# Table of Debye temperature, volume per atom and elastic constant C12 for crystals of space group Fm-3m

The following table gives Debye temperature, volume per atom and elastic constant C12 for 12 crystals of space group Fm-3m. Each value is a calculated one. The method is MACE-MPA-0, and the program is MACE.

\begin{tabular}{lrrr}
\hline
crystal & elastic Debye temperature (K) & volume per atom (Å³) & C12 (GPa) \\
\hline
Co8CN & 552 & 10.076 & 105.35 \\
Mg6MnO8 & 771 & 10.258 & 86.51 \\
CaLaAl2O6 & 578 & 10.906 & 131.66 \\
NaScTa2O6 & 429 & 12.639 & 93.70 \\
NaLaTa2O6 & 395 & 13.020 & 112.53 \\
Ba2GaOsO6 & 399 & 13.367 & 104.81 \\
KLaSn2O6 & 515 & 13.705 & 75.72 \\
KHf2TiO6 & 478 & 13.818 & 74.95 \\
HfNbPb2O6 & 334 & 14.120 & 101.40 \\
ZrNiF6 & 446 & 16.565 & 28.58 \\
Li6NiCl8 & 348 & 18.165 & 22.61 \\
Cs2PbCl6 & 121 & 36.424 & 4.65 \\
\hline
\end{tabular}

The volume per atom and the elastic constant C12 tend to move in opposite directions. A larger volume per atom usually goes with a lower elastic constant C12. An exception is NaLaTa2O6. Its volume per atom of 13.020 Å³ is larger than the 10.258 Å³ of Mg6MnO8. Its elastic constant C12 of 112.53 GPa is higher than the 86.51 GPa of Mg6MnO8. CaLaAl2O6 likewise goes against the tendency when set beside Co8CN. Its volume per atom of 10.906 Å³ exceeds the 10.076 Å³ of Co8CN. However, the elastic constant C12 of CaLaAl2O6 is higher: 131.66 GPa, against 105.35 GPa for Co8CN.